### A table of mean nearest-neighbour distance, maximum zone-centre phonon frequency without LO shift and minimum direct gap for crystals of two elements

The mean nearest-neighbour distance, maximum zone-centre phonon frequency without LO shift and minimum direct gap in this table came from revPBE calculations run in SIESTA, one for each of the 11 crystals of two elements.

| crystal | mean nearest-neighbour distance (Å) | max. phonon at Γ, no LO shift (cm⁻¹) | minimum direct gap (eV) |
|---|---|---|---|
| InP (zinc blende) | 2.6078 | 284 | 0.4 |
| InP (wurtzite) | 2.6090 | 308 | 0.5 |
| WO3 (Cmcm) | 1.8184 | 977 | 1.5 |
| AlAs (wurtzite) | 2.4997 | 348 | 1.8 |
| Ga2O3 (R-3c) | 1.9731 | 629 | 2.3 |
| CdF2 (P4_2/mnm) | 2.2872 | 425 | 3.1 |
| BP (zinc blende) | 1.9865 | 814 | 3.4 |
| AlN (wurtzite) | 1.9079 | 703 | 4.1 |
| ZnF2 (P4_2/mnm) | 2.0952 | 477 | 4.1 |
| CsCl (CsCl type) | 3.6621 | 67 | 5.1 |
| MgF2 (P4_2/mnm) | 2.0588 | 484 | 6.6 |

We saw mean nearest-neighbour distance run against maximum zone-centre phonon frequency without LO shift in the main, so that a higher maximum zone-centre phonon frequency without LO shift usually went with a smaller mean nearest-neighbour distance. An exception we marked was InP (wurtzite). Its maximum zone-centre phonon frequency without LO shift of 308 cm⁻¹ was higher than the 284 cm⁻¹ of InP (zinc blende), but its mean nearest-neighbour distance of 2.6090 Å came out larger than the 2.6078 Å of InP (zinc blende).